Table of volume per atom and density for crystals of space group Fm-3m

This table reports the volume per atom and density of 8 crystals of space group Fm-3m, calculated with PBE using VASP 6.6.1. Unlike the other columns, the mean atomic mass comes from the formula alone, not from the calculations.

<table>
<tr><th>crystal</th><th>volume per atom (Å³)</th><th>mean atomic mass (u)</th><th>density (g/cm³)</th></tr>
<tr><td>Rb2MgGaC6N6</td><td>20.33</td><td>26</td><td>2.1</td></tr>
<tr><td>Cs2CaPtC6N6</td><td>24.33</td><td>41</td><td>2.8</td></tr>
<tr><td>Si6B</td><td>13.83</td><td>26</td><td>3.1</td></tr>
<tr><td>Al3Pd</td><td>15.73</td><td>47</td><td>4.9</td></tr>
<tr><td>OsSi3</td><td>13.66</td><td>69</td><td>8.3</td></tr>
<tr><td>Mn3Cu</td><td>11.08</td><td>57</td><td>8.6</td></tr>
<tr><td>Zr11Os4</td><td>20.47</td><td>118</td><td>9.5</td></tr>
<tr><td>Hf3Cd</td><td>21.49</td><td>162</td><td>12.5</td></tr>
</table>

Crystals with a higher density tend to have a higher mean atomic mass as well. One deviation concerns Si6B and Cs2CaPtC6N6, where the density is higher for Si6B (3.1 g/cm³, compared with 2.8 g/cm³ for Cs2CaPtC6N6) but the mean atomic mass of Si6B (26 u) is lower than that of Cs2CaPtC6N6 (41 u). For Cs2CaPtC6N6 the mean atomic mass is higher than for Si6B, yet the density is lower. This follows from the volumes per atom, 24.33 Å³ for Cs2CaPtC6N6 and 13.83 Å³ for Si6B: the extra room taken up by each atom of Cs2CaPtC6N6 outweighs its greater mass. The lowest density is found for Rb2MgGaC6N6 (2.1 g/cm³), the highest density for Hf3Cd (12.5 g/cm³).